### Results for films with (110) faces, density of states near the Fermi level, surface energy and work function

Below, the density of states near the Fermi level, surface energy and work function of 11 films with (110) faces are shown. These values were obtained from PBE calculations in SIESTA.

```
crystal        crystal structure    film  DOS within 0.2 eV of the Fermi level (states/eV per atom)  surface energy (J/m²)  work function (eV)
HfTaNbC3(110)               I4mm   9.1 Å                                                       0.24                  1.506                3.35
Cu(110)                      fcc   7.6 Å                                                       0.33                  1.919                4.24
Ta2NbC3(110)              I4/mmm   9.0 Å                                                       0.36                  1.623                3.42
CdCu2(110)                I4/mmm   6.5 Å                                                       0.41                  1.220                4.18
Al2CuRu(110)                Cmme   6.5 Å                                                       0.51                  1.793                4.48
Al(110)                      fcc   8.5 Å                                                       0.53                  1.090                3.67
MoSiGe(110)                 I4mm  11.6 Å                                                       0.54                  1.963                4.02
TiRu(110)              CsCl type   6.5 Å                                                       0.75                  2.706                4.23
V2ZnAl(110)               P4/mmm   9.1 Å                                                       0.79                  2.053                3.67
Fe4Ni(110)                  I4/m  13.5 Å                                                       1.00                  2.924                3.56
NiIr(110)                 P4/mmm   7.5 Å                                                       1.75                  2.979                4.77
```

On the whole, the density of states near the Fermi level is higher in crystals whose surface energy is higher. The trend is not without exceptions. Against this tendency, the density of states near the Fermi level of Cu(110) (0.33 states/eV per atom) is lower than that of Al(110) (0.53 states/eV per atom), although Cu(110) has a higher surface energy (1.919 J/m² against 1.090 J/m²).